# Table: net spin moment per atom, degree of spin polarisation near the Fermi level and density of states near the Fermi level of crystals that contain titanium

The table lists net spin moment per atom, degree of spin polarisation near the Fermi level and density of states near the Fermi level for 7 crystals that contain titanium, calculated with revTPSS in VASP. Before these runs, all structures were relaxed using PBEsol. Mean atomic mass comes from the formula alone, not from the calculations.

```
crystal     structure  mean atomic mass (u)  net moment per atom (μB)  degree of spin polarisation (%)  DOS within 0.2 eV of the Fermi level (states/eV per atom)
Hf2Ti2VN5        Imm2                 57.37                      0.12                            13.12                                                      0.456
Ti3Fe3Sn2       P-6m2                 68.57                      0.55                             2.13                                                      0.999
TiCu2Pd        P4/mmm                 70.34                      0.33                            29.00                                                      1.237
Ba2TiRuO6        Pmm2                 51.96                      0.07                            18.02                                                      0.341
TiCo3Pt3Mo      P-4m2                113.23                      0.19                            19.64                                                      0.679
TiNbSn2O6      P4/mmm                 47.42                      0.04                            10.02                                                      0.261
TiCu        CsCl type                 55.71                      0.45                             9.34                                                      0.713
```

The net spin moment per atom ranges from 0.04 μB for TiNbSn2O6 to 0.55 μB for Ti3Fe3Sn2. As a rule, though not without exceptions, a crystal with a higher density of states near the Fermi level also has a larger net spin moment per atom. Not every pair follows this. For TiCu2Pd the density of states near the Fermi level is 1.237 states/eV per atom, for Ti3Fe3Sn2 it is 0.999 states/eV per atom, yet the net spin moment per atom of TiCu2Pd, at 0.33 μB, is smaller than the 0.55 μB of Ti3Fe3Sn2.